This table gives calculated values of the minimum direct gap and electron affinity for 12 films with (11-20) faces. The calculations were carried out with r2SCAN+D4 in VASP 6.6.1. Before these calculations, the structures had been relaxed with PBE.

\begin{tabular}{lrrrr}
\hline
crystal & crystal structure & film & minimum direct gap (eV) & electron affinity (eV) \\
\hline
Si3C(11-20) & P3m1 & 6.8 Å & 0.7 & 4.52 \\
Ga3Sb2As(11-20) & P3m1 & 6.4 Å & 0.7 & 4.55 \\
Ga2InSb2As(11-20) & P3m1 & 8.8 Å & 1.0 & 3.93 \\
Cd5Se2S3(11-20) & R-3m & 4.0 Å & 1.4 & 4.21 \\
Al8BiSbAs4P2(11-20) & – & 8 Å, Bi at the surface & 1.5 & 4.07 \\
GaInSb2(11-20) & P3m1 & 4.5 Å & 1.5 & 3.73 \\
GaInAsP(11-20) & P3m1 & 8.3 Å & 1.7 & 3.80 \\
LiGaSe2(11-20) & – & 8 Å, Se at the surface & 1.7 & 4.32 \\
HgCdSe2(11-20) & P3m1 & 4.4 Å & 2.0 & 3.93 \\
Cd2SeS(11-20) & P3m1 & 8.6 Å & 2.1 & 4.19 \\
MgCd2Te3(11-20) & P3m1 & 7.0 Å & 2.2 & 3.53 \\
LiCl(11-20) & wurtzite & 11.8 Å & 6.6 & 1.32 \\
\hline
\end{tabular}

Of all the entries, LiCl(11-20) shows the smallest electron affinity and Ga3Sb2As(11-20) the largest, with values of 1.32 eV and 4.55 eV respectively. A larger minimum direct gap usually goes together with a smaller electron affinity in this table.

A case that does not fit is that of LiGaSe2(11-20) and Ga2InSb2As(11-20). The minimum direct gap is 1.7 eV for LiGaSe2(11-20) and 1.0 eV for Ga2InSb2As(11-20), and the electron affinity is 4.32 eV and 3.93 eV, so the crystal with the larger minimum direct gap here has the larger electron affinity. Cd2SeS(11-20) and GaInSb2(11-20) also do not follow the tendency. Of the two, Cd2SeS(11-20) has the larger minimum direct gap, 2.1 eV against 1.5 eV. Its electron affinity, however, is larger, at 4.19 eV against 3.73 eV for GaInSb2(11-20).